We calculate the volume per atom and Young's modulus of 13 crystals of three elements. We use SevenNet-0 and run the calculations in SevenNet. The table below shows the results.

```
crystal,structure,volume per atom (Å³),Young's modulus (GPa)
ZnSn3Te4,Pm-3m,30.48,42.18
Ca3InO,Pm-3m,23.07,75.78
Mg10GaBi,C2,22.99,20.23
Ba4SrO5,I4/mmm,21.25,82.84
Mg2SeS,R-3m,19.41,81.97
Hf2TeN2,P-3m1,16.38,135.63
LuTaO4,C2/m,14.95,125.01
AlCoCu2,P-3m1,12.36,129.88
TiInO3,R3c,11.93,131.44
Nb2CN,Imm2,11.52,346.85
IrRuO4,Cmmm,10.90,163.00
Si4GeC5,R3m,10.83,291.69
VIrO3,R3c,10.77,125.18
```

VIrO3 shows the smallest volume per atom, 10.77 Å³. ZnSn3Te4 shows the largest, 30.48 Å³. Crystals with a larger volume per atom mostly have a lower Young's modulus. An exception is Hf2TeN2 against VIrO3. Its volume per atom is larger (16.38 Å³ against 10.77 Å³), yet its Young's modulus is higher (135.63 GPa against 125.18 GPa).